### Calculated formation energy and mean nearest-neighbour distance of crystals of space group C2/m

Calculated values of the formation energy and mean nearest-neighbour distance are reported for 11 crystals of space group C2/m. VASP 6.6.1 was used throughout, with PBEsol as the method. The mean atomic mass was obtained from the formula and not from the calculations.

| crystal | mean atomic mass (u) | formation energy (eV/atom) | mean nearest-neighbour distance (Å) |
|---|---|---|---|
| PdRu | 103.75 | 0.22 | 2.611 |
| Al2CuB6 | 20.26 | 0.02 | 1.932 |
| GeSnTe2 | 111.63 | −0.17 | 2.993 |
| In2Ni3Sn2 | 91.88 | −0.24 | 2.579 |
| CaAs3 | 66.21 | −0.57 | 2.595 |
| Ta3Nb4C7 | 71.33 | −0.66 | 2.215 |
| CrH12IN4Cl2 | 15.90 | −0.66 | 1.290 |
| Hf2SiN3 | 71.18 | −1.23 | 2.043 |
| Li3Co2CuO6 | 24.85 | −1.44 | 1.939 |
| Sr4IrRuO8 | 55.13 | −2.13 | 2.104 |
| HfTiGe2O8 | 41.63 | −2.55 | 1.926 |

In most cases, the mean nearest-neighbour distance is larger where the mean atomic mass is higher. This tendency does not hold for Ta3Nb4C7 and CaAs3. Although Ta3Nb4C7 has the higher mean atomic mass of the two (71.33 u against 66.21 u), its mean nearest-neighbour distance, 2.215 Å, is smaller than that of CaAs3, 2.595 Å. The mean nearest-neighbour distance ranges from 1.290 Å for CrH12IN4Cl2 to 2.993 Å for GeSnTe2.